# Computed mean nearest-neighbour distance and minimum optical phonon frequency of crystals that contain aluminium

The table below lists the mean nearest-neighbour distance and minimum optical phonon frequency of 8 crystals that contain aluminium, calculated with MACE-MPA-0 in MACE 0.3.16. The mean atomic mass needs no calculation of this kind, since it follows from the formula of each crystal.

| crystal | structure | mean nearest-neighbour distance (Å) | min. optical phonon at Γ (cm⁻¹) | mean atomic mass (u) |
|---|---|---|---|---|
| KAl4IO6 | P6/mmm | 2.0164 | -60.92 | 31 |
| Sc3AlIn3N7 | Cm | 2.2053 | 89.71 | 43 |
| La3ScAl2O9 | Cmmm | 2.0484 | -99.98 | 44 |
| AlNi3 | Fm-3m | 2.4510 | 173.84 | 51 |
| Al5Sb2As2P | Cm | 2.4783 | 59.41 | 56 |
| SrEuAl6Ru4 | P6/mmm | 2.6587 | -56.91 | 67 |
| AlGaIn2Sb4 | P-42m | 2.7361 | 43.26 | 102 |
| Ta6AlPt | Pm-3 | 2.6154 | 72.24 | 163 |

Comparing the minimum optical phonon frequency with the mean nearest-neighbour distance, there is no clear relation between them for this set of crystals. The lowest minimum optical phonon frequency belongs to La3ScAl2O9, at -99.98 cm⁻¹. The highest belongs to AlNi3, at 173.84 cm⁻¹. You will see some negative values among the phonon frequencies. These are how imaginary frequencies are written here, and an imaginary frequency tells us the structure is not stable as given.